For 7 crystals that contain oxygen we calculated the effective electron mass and band gap with PBEsol, using VASP 6.6.1, and the results are collected in the table below. The crystal structures had been relaxed beforehand with PBE.

| crystal | structure | electron mass (mₑ) | band gap (eV) |
|---|---|---|---|
| HgSiO3 | C2/m | 0.2 | 0.367 |
| SiGeSn2O8 | C2/m | 0.2 | 1.054 |
| Pt3PO4F3 | R3 | 0.8 | 0.392 |
| BaPb3S2O10 | Cm | 0.8 | 3.415 |
| KNaNb2O6 | R3 | 0.9 | 2.391 |
| ZrHfO4 | Pmmn | 0.9 | 4.129 |
| TaSbO5 | I4mm | 0.9 | 1.759 |

The effective electron mass and the band gap broadly rise together: a larger effective electron mass usually comes with a larger band gap. TaSbO5 and BaPb3S2O10 go against this tendency: with an effective electron mass of 0.9 mₑ, TaSbO5 exceeds BaPb3S2O10 (0.8 mₑ) in this respect, yet its band gap, 1.759 eV, is smaller than that of BaPb3S2O10, 3.415 eV. The band gap is largest for ZrHfO4 (4.129 eV) and smallest for HgSiO3 (0.367 eV). With PBEsol, calculated band gaps usually come out smaller than the measured values.